# Calculated density of states near the Fermi level and work function for films with (100) faces

We take 9 films with (100) faces and compare their density of states near the Fermi level and work function, calculated with PW91 using SIESTA 5.4.2. The crystal structures were relaxed beforehand with PBE, a different method from the one used here.

```
crystal        crystal structure    film  DOS within 0.2 eV of the Fermi level (states/eV per atom)  work function (eV)
TiSi(100)                   Pnma   9.8 Å                                                        0.6                 2.7
Sc2Ni2Sn(100)             P4/mbm   3.6 Å                                                        0.8                 2.8
Zr4TiC5(100)                C2/m  14.2 Å                                                        0.4                 2.9
TiNbSi2(100)                Immm   7.1 Å                                                        0.7                 3.7
ZrPtGe2(100)              Pmn2_1   4.1 Å                                                        0.5                 4.3
Cu2AuSn(100)                Ama2   6.7 Å                                                        0.5                 4.5
PdPtSi(100)                I-4m2   6.1 Å                                                        0.2                 4.9
PdSi(100)                   Pnma   5.6 Å                                                        0.5                 4.9
TiVO4(100)                  Cmmm   9.8 Å                                                        0.3                 6.0
```

Sc2Ni2Sn(100) has the highest density of states near the Fermi level in the table, 0.8 states/eV per atom, while PdPtSi(100) has the lowest, 0.2 states/eV per atom. A higher density of states near the Fermi level usually comes with a smaller work function here, with some exceptions. ZrPtGe2(100) breaks this: its density of states near the Fermi level is higher than that of Zr4TiC5(100), 0.5 states/eV per atom against 0.4 states/eV per atom, yet its work function is larger, 4.3 eV against 2.9 eV.